**Survey of iron-doped crystals with respect to substitution energy, density of states near the Fermi level and change in volume per atom**

The table below lists the substitution energy, density of states near the Fermi level and change in volume per atom of 11 iron-doped crystals, calculated with r2SCAN in VASP.

| crystal | crystal structure | defect | substitution energy (eV) | DOS within 0.4 eV of the Fermi level (states/eV per atom) | change in volume (%) |
|---|---|---|---|---|---|
| AuPt3 | Cu3Au type | Fe-doped, cell of 32 atoms | −1.391 | 0.929 | −0.913 |
| Cr23C6 | Fm-3m | Fe-doped, cell of 29 atoms | −0.328 | 0.770 | −0.319 |
| NbCr2 | cubic Laves | Fe-doped, cell of 24 atoms | 0.284 | 1.109 | −0.576 |
| Nb | bcc | Fe-doped, cell of 32 atoms | 0.624 | 1.277 | −1.408 |
| YGa5Co | P4/mmm | Fe-doped, cell of 28 atoms | 0.688 | 0.309 | 0.223 |
| RuB2 | Pmmn | Fe-doped, cell of 24 atoms | 0.789 | 0.253 | −1.796 |
| MoN | P6_3/mmc | Fe-doped, cell of 32 atoms | 0.855 | 0.371 | −0.465 |
| Co2NiS4 | spinel | Fe-doped, cell of 28 atoms | 0.896 | 0.568 | −0.093 |
| Sr3CrN3 | P6_3/m | Fe-doped, cell of 28 atoms | 1.025 | 0.203 | −0.795 |
| TiH2 | fluorite | Fe-doped, cell of 24 atoms | 2.183 | 0.423 | −1.682 |
| Al3NiPt | P3m1 | Fe-doped, cell of 30 atoms | 2.785 | 0.296 | −1.311 |

No crystal in the table exceeds the substitution energy of Fe-doped Al3NiPt, which is 2.785 eV, and none falls below that of Fe-doped AuPt3, which is −1.391 eV. Across the table, the substitution energy tends to decrease as the density of states near the Fermi level increases, though not in every case. Not every pair follows the trend, however. Fe-doped TiH2 has a higher density of states near the Fermi level than Fe-doped RuB2, with 0.423 states/eV per atom compared with 0.253 states/eV per atom, but its substitution energy of 2.183 eV is higher than the 0.789 eV of Fe-doped RuB2. The defects considered are neutral. Their energies are given relative to the pure elements, with which atoms are exchanged.